### Volume per atom, density and minimum optical phonon frequency, crystals that contain molybdenum

Listed below are 11 crystals that contain molybdenum. Their volume per atom, density and minimum optical phonon frequency were calculated in UPET 0.3.1 with PET-MAD-S 1.6. The mean atomic mass is not a calculated result. It follows from the formula.

```
crystal    structure  mean atomic mass (u)  volume per atom (Å³)  density (g/cm³)  min. optical phonon at Γ (cm⁻¹)
ScVMo2          P2/m                  71.9                  16.2              7.4                            150.6
Ru3Mo5          C2/m                  97.9                  14.9             10.9                            -66.1
CaMoPb2O6      Fm-3m                  64.6                  14.2              7.6                           -200.4
WMoO6           Pmm2                  47.0                  14.1              5.5                           -246.8
WMoO6           P4/n                  47.0                  13.7              5.7                           -143.8
W3MoO12         Pmmm                  52.5                  13.7              6.4                           -334.4
WMoO4        P-42_1m                  57.3                  11.1              8.6                            133.8
HfMo4CN4        Imm2                  63.0                  10.8              9.7                            -99.3
NbMo2N3        P-3m1                  54.5                  10.3              8.8                           -134.9
WMo3N4          Fmm2                  66.0                  10.1             10.9                             94.5
TiMoN2          C2/m                  43.0                   9.9              7.2                           -214.9
```

ScVMo2 has the highest minimum optical phonon frequency (150.6 cm⁻¹), and W3MoO12 has the lowest minimum optical phonon frequency (-334.4 cm⁻¹). On the whole, the higher the minimum optical phonon frequency, the higher the mean atomic mass. An exception is WMoO4: its minimum optical phonon frequency is higher than that of Ru3Mo5 (133.8 cm⁻¹ against -66.1 cm⁻¹), yet its mean atomic mass is lower (57.3 u against 97.9 u).

The phonon frequencies include negative values. These mark imaginary modes, so the structure is not stable in this form.